For 7 point defects in crystals that contain sulfur, the distance to the site's neighbours and change in volume per atom were calculated with r2SCAN+D3(BJ) using VASP 6.6.1, and the results are collected in the table below.

| crystal | crystal structure | defect | mean distance to neighbours (Å) | change in volume (%) |
|---|---|---|---|---|
| GaS | R-3m | 25% C | 2.1946 | -6.2 |
| MoSeS | P-6m2 | P-doped, cell of 24 atoms | 2.3764 | -1.2 |
| WTeS | P3m1 | P-doped, cell of 36 atoms | 2.4149 | -1.6 |
| TiMoS4 | P-6m2 | Sc-doped, cell of 24 atoms | 2.4962 | 0.2 |
| WSeS | P3m1 | 25% As | 2.5451 | -0.9 |
| TaSn2SeS5 | P3m1 | I-doped, cell of 36 atoms | 2.9496 | 3.2 |
| MoTeS | Cm | 25% Bi | 2.9607 | 7.5 |

Among these crystals, the change in volume per atom is largest for MoTeS with 25% Bi (7.5 %) and smallest for GaS with 25% C (-6.2 %). The distance to the site's neighbours and the change in volume per atom tend to increase together: crystals with a larger distance to the site's neighbours mostly show a larger change in volume per atom. The tendency does not hold for P-doped WTeS and P-doped MoSeS. The distance to the site's neighbours is 2.4149 Å for P-doped WTeS and 2.3764 Å for P-doped MoSeS, but the change in volume per atom of P-doped WTeS, -1.6 %, is smaller than the -1.2 % of P-doped MoSeS.